**Substitution energy, maximum atomic spin moment and gap between filled and empty levels for silver-doped crystals**

Below are 15 silver-doped crystals with their substitution energy, maximum atomic spin moment and gap between filled and empty levels. All values come from PBEsol calculations run in Quantum ESPRESSO.

| crystal | crystal structure | defect | substitution energy (eV) | max. spin moment of an atom (μB) | gap between filled and empty levels (eV) |
|---|---|---|---|---|---|
| MnCuO2 | P-1 | Ag-doped, cell of 32 atoms | 0.5 | 3.0 | 0.41 |
| TiSiO4 | P321 | Ag-doped, cell of 36 atoms | 12.4 | 0.7 | 0.50 |
| SrF2 | fluorite | Ag-doped, cell of 24 atoms | 9.4 | 0.5 | 0.61 |
| SrCdF4 | R-3m | Ag-doped, cell of 24 atoms | 9.0 | 0.5 | 0.63 |
| MgZnSi2O6 | R3 | Ag-doped, cell of 40 atoms | 4.1 | 0.4 | 0.00 |
| MgScGaO4 | R3m | Ag-doped, cell of 28 atoms | 6.5 | 0.4 | 0.12 |
| ScZnAlO4 | R3m | Ag-doped, cell of 28 atoms | 4.1 | 0.4 | 0.00 |
| ZrTi2Pb3O9 | Pmm2 | Ag-doped, cell of 30 atoms | 3.5 | 0.4 | 0.39 |
| MgZnO2 | P3m1 | Ag-doped, +3% biaxial strain in the (0001) plane, cell of 36 atoms | 3.8 | 0.4 | 0.31 |
| Si3SnO8 | Pmmm | Ag-doped, cell of 36 atoms | 10.3 | 0.3 | 0.00 |
| CaIn2O4 | spinel | Ag-doped, cell of 28 atoms | 6.9 | 0.3 | 0.00 |
| Be3CdO4 | Pm | Ag-doped, cell of 32 atoms | 2.1 | 0.3 | 0.05 |
| Mg3Al2O6 | R3m | Ag-doped, cell of 44 atoms | 6.5 | 0.3 | 0.00 |
| ZnCdO2 | P3m1 | Ag-doped, cell of 32 atoms | 2.7 | 0.3 | 0.00 |
| Sr3CaSe4 | Pm-3m | Ag-doped, cell of 32 atoms | 5.4 | 0.2 | 0.00 |

Sorting by gap between filled and empty levels roughly sorts by maximum atomic spin moment too: a larger gap between filled and empty levels mostly goes with a larger maximum atomic spin moment. Compare Ag-doped Be3CdO4 and Ag-doped MgZnSi2O6: the gap between filled and empty levels of Ag-doped Be3CdO4 is larger (0.05 eV against 0.00 eV), while its maximum atomic spin moment of 0.3 μB is smaller than the 0.4 μB of Ag-doped MgZnSi2O6.

Likewise, Ag-doped SrCdF4 has a larger gap between filled and empty levels than Ag-doped MnCuO2 (0.63 eV against 0.41 eV) but a maximum atomic spin moment that is smaller (0.5 μB against 3.0 μB). Averaged over the 3 crystals that contain strontium, the gap between filled and empty levels is 0.41 eV. For the rest it is 0.15 eV.

The defects are neutral, and their energies are for atoms exchanged with the pure elements.